**Elastic constant C12 and density across crystals that contain bromine**

This brief covers 9 crystals that contain bromine. The elastic constant C12 and density in the table come from my PBE+D3(BJ) calculations in VASP 6.6.1. Unlike the other columns, the mean atomic mass follows from the formula alone.

| crystal | structure | C12 (GPa) | mean atomic mass (u) | density (g/cm³) |
|---|---|---|---|---|
| HfCdBr6 | R3 | 11.5 | 96.29 | 5.14 |
| CdSnBr6 | R3 | 13.0 | 88.82 | 4.71 |
| Pb2I3Br | P3m1 | 10.9 | 145.83 | 6.02 |
| HgIBr | P-4m2 | 5.9 | 135.80 | 6.16 |
| LuScBr2O2 | P4mm | 41.9 | 68.62 | 6.14 |
| CdIBr | P-4m2 | 4.5 | 106.40 | 4.82 |
| Cd2BrCl3 | P3m1 | 21.3 | 68.51 | 4.39 |
| BiBrO | P4/nmm | 58.0 | 101.63 | 8.06 |
| CuIBr | P-4m2 | 14.2 | 90.12 | 5.32 |

I find the highest elastic constant C12 for BiBrO (58.0 GPa) and the lowest for CdIBr (4.5 GPa). Where the mean atomic mass is higher, the elastic constant C12 is usually lower.

BiBrO and CdSnBr6 do not fit the tendency. With 101.63 u against 88.82 u, BiBrO has the higher mean atomic mass, while its elastic constant C12 of 58.0 GPa is higher than the 13.0 GPa of CdSnBr6. The crystals that contain iodine, 4 in number, average 8.9 GPa in elastic constant C12, while the rest average 29.1 GPa.